Each row of the table is one of 7 point defects in crystals that contain phosphorus. The columns give the distance to the site's neighbours, maximum gap near the Fermi level, substitution energy and change in volume per atom from PBE calculations. CP2K was used for all of them.

| crystal | crystal structure | defect | mean distance to neighbours (Å) | max. gap near the Fermi level (eV) | substitution energy (eV) | change in volume (%) |
|---|---|---|---|---|---|---|
| Al2InP3 | Cmc2_1 | Cd-doped, cell of 36 atoms | 2.5907 | 1.810 | 1.158 | -0.031 |
| Al2PN | P3m1 | Ge-doped, cell of 36 atoms | 2.4552 | 0.314 | 2.193 | 1.846 |
| LuPO4 | I4_1/amd | Y-doped, cell of 36 atoms | 2.3420 | 5.746 | -0.190 | 0.623 |
| Sr2PH | P3m1 | Ca-doped, cell of 36 atoms | 2.9831 | 1.691 | 0.174 | -0.692 |
| Al3As2P | I-4m2 | Sn-doped, cell of 30 atoms | 2.6744 | 1.521 | 1.949 | 1.805 |
| AlGa2InP4 | P-4m2 | N-doped, cell of 32 atoms | 2.0677 | 0.690 | 0.672 | -3.577 |
| Al2SbP | R3m | Ge-doped, cell of 28 atoms | 2.4583 | 0.302 | 0.517 | -1.894 |

Compare the distance to the site's neighbours with the change in volume per atom. No clear pattern connects the two in this table.